VASP was used with HSE06 to calculate the minimum direct gaps of 8 crystals of space group P3m1. The table gives the results. The structures used here come from an earlier relaxation with rev-vdW-DF2. Unlike the other columns, the mean atomic mass is fixed by the formula. It was not calculated.

| crystal | minimum direct gap (eV) | mean atomic mass (u) |
|---|---|---|
| ZrSn2SeS5 | 1.88 | 63.1 |
| Pt2Sn2SeS7 | 1.94 | 77.6 |
| Sn5Se7S3 | 1.53 | 82.8 |
| Mo2Te3S | 0.96 | 101.1 |
| Mo4Te6SeS | 0.31 | 105.0 |
| AuBiNF | 1.46 | 109.7 |
| W4Te2Se3S3 | 1.25 | 110.3 |
| WMoTe2Se2 | 0.94 | 115.5 |

In most pairs of crystals, the one with the higher mean atomic mass has the smaller minimum direct gap. AuBiNF is an exception. Its mean atomic mass is higher than that of Mo2Te3S, 109.7 u against 101.1 u. Yet its minimum direct gap is larger, 1.46 eV against 0.96 eV.

The crystals that contain molybdenum number 3. They have a mean minimum direct gap of 0.74 eV. For the rest it is 1.61 eV. The minimum direct gap is largest for Pt2Sn2SeS7 and smallest for Mo4Te6SeS. The values are 1.94 eV and 0.31 eV.